**Record of minimum direct gap and ionisation energy for films that contain lithium**

Below: minimum direct gap and ionisation energy for 12 films that contain lithium, as calculated with PBEsol+D3(BJ) in GPAW. Before these runs, the structures had been relaxed using PBEsol.

<table>
<tr><th>crystal</th><th>crystal structure</th><th>film</th><th>minimum direct gap (eV)</th><th>ionisation energy (eV)</th></tr>
<tr><td>Li2BrCl(11-20)</td><td>–</td><td>8 Å, Cl at the surface</td><td>5.3</td><td>7.2</td></tr>
<tr><td>LiBr(11-20)</td><td>–</td><td>8 Å, Br at the surface</td><td>5.0</td><td>7.2</td></tr>
<tr><td>Li2IBr(11-20)</td><td>–</td><td>8 Å, I at the surface</td><td>4.6</td><td>6.8</td></tr>
<tr><td>LiGaO2(001)</td><td>P4_12_12</td><td>9.6 Å</td><td>2.7</td><td>6.4</td></tr>
<tr><td>Li2BrF(11-20)</td><td>–</td><td>8 Å, F at the surface</td><td>4.9</td><td>6.4</td></tr>
<tr><td>LiAlO2(001)</td><td>P4_12_12</td><td>9.4 Å</td><td>3.8</td><td>6.3</td></tr>
<tr><td>Li5BrCl4(010)</td><td>Immm</td><td>5.1 Å</td><td>5.4</td><td>6.1</td></tr>
<tr><td>LiInSe2(110)</td><td>I-42d</td><td>8.4 Å</td><td>1.9</td><td>5.8</td></tr>
<tr><td>KLiZnS2(100)</td><td>I-4m2</td><td>3.9 Å</td><td>2.6</td><td>4.8</td></tr>
<tr><td>LiZnP(110)</td><td>–</td><td>8 Å, Li at the surface</td><td>1.5</td><td>4.0</td></tr>
<tr><td>NaLiH4N2(010)</td><td>Fdd2</td><td>10.5 Å</td><td>2.3</td><td>4.0</td></tr>
<tr><td>LiMgN(101)</td><td>P4_2/mmc</td><td>11.5 Å</td><td>1.3</td><td>3.2</td></tr>
</table>

The table showed a tendency for the ionisation energy to be higher in crystals whose minimum direct gap was larger. Against this tendency, the ionisation energy of Li5BrCl4(010) (6.1 eV) was lower than that of Li2IBr(11-20) (6.8 eV), even though Li5BrCl4(010) had the larger minimum direct gap (5.4 eV against 4.6 eV). For the 5 crystals that contain bromine, the mean minimum direct gap came to 5.0 eV. For the remaining crystals it came to 2.3 eV. The minimum direct gap ranged from 1.3 eV for LiMgN(101) up to 5.4 eV for Li5BrCl4(010).